Grüneisen parameter and volume per atom for a set of elemental crystals

The following table gathers calculated Grüneisen parameter and volume per atom for 13 elemental crystals. The calculations were performed in UPET at the PET-OMAD-S level.

| crystal | structure | Grüneisen parameter at 300 K | volume per atom (Å³) |
|---|---|---|---|
| Cr | bcc | 1.916 | 11.1 |
| W | bcc | 1.819 | 15.7 |
| Ba | fcc | 0.623 | 58.6 |
| Pb | fcc | 2.692 | 30.1 |
| P | R-3m | 1.470 | 14.9 |
| Sb | R-3m | 0.885 | 29.8 |
| Te | P3_121 | 0.059 | 31.8 |
| Sr | fcc | 1.046 | 52.0 |
| Ir | fcc | 2.847 | 14.0 |
| Sr | bcc | 1.381 | 51.1 |
| Ga | Cmce | 1.692 | 19.1 |
| Y | fcc | 1.015 | 30.8 |
| Ag | fcc | 2.369 | 16.6 |

On the whole, crystals with a larger volume per atom have a smaller Grüneisen parameter, though the tendency is not without exceptions. The tendency does not hold for Pb and P. Although the volume per atom of Pb is larger (30.1 Å³ as against 14.9 Å³), its Grüneisen parameter of 2.692 is larger than the 1.470 of P.

The tendency is also broken by Sr (bcc) and Sb. Of the two, Sr (bcc) has the larger volume per atom, 51.1 Å³ as against 29.8 Å³, while its Grüneisen parameter (1.381) is nonetheless larger than that of Sb (0.885). Of the crystals in the table, Ir has the largest Grüneisen parameter, at 2.847, and Te the smallest, at 0.059. With volumes per atom of 30.1 Å³ and 29.8 Å³, Pb and Sb are hardly distinguishable in this respect, yet the Grüneisen parameter is 2.692 for the one and 0.885 for the other.